## Calculated band gaps for crystals that contain sulfur

The table lists band gaps for 14 crystals that contain sulfur, calculated with WC in ABINIT. Before these runs, each structure was relaxed with PBEsol. Mean atomic mass is not a calculated result. It follows from the formula.

```
crystal,structure,mean atomic mass (u),band gap (eV)
Fe2SeS,Pmc2_1,55.7,0.00
CuS,rock salt,47.8,0.00
AlCdSbS4,I-4,55.6,0.85
Cs2Pt3Se2S2,Fmm2,119.2,1.35
CuS,P4_2/mmc,47.8,0.00
MgCdS2,R-3m,50.2,1.26
MgCd2S3,P3m1,57.6,1.46
BaHfSO2,P4/mmm,76.0,2.04
Ge2TeS,Cm,76.2,0.44
SiGe2S6,C2,40.6,1.54
GeS2,P3_221,45.6,1.70
Ti2SeS,Pmc2_1,51.7,0.00
MgHg2S3,P3m1,86.9,0.19
Si2GeS6,C2,35.7,1.74
```

Between mean atomic mass and band gap the table shows no evident link. Mean atomic mass is almost the same for Fe2SeS and AlCdSbS4, 55.7 u and 55.6 u, while band gap differs clearly: 0.00 eV against 0.85 eV.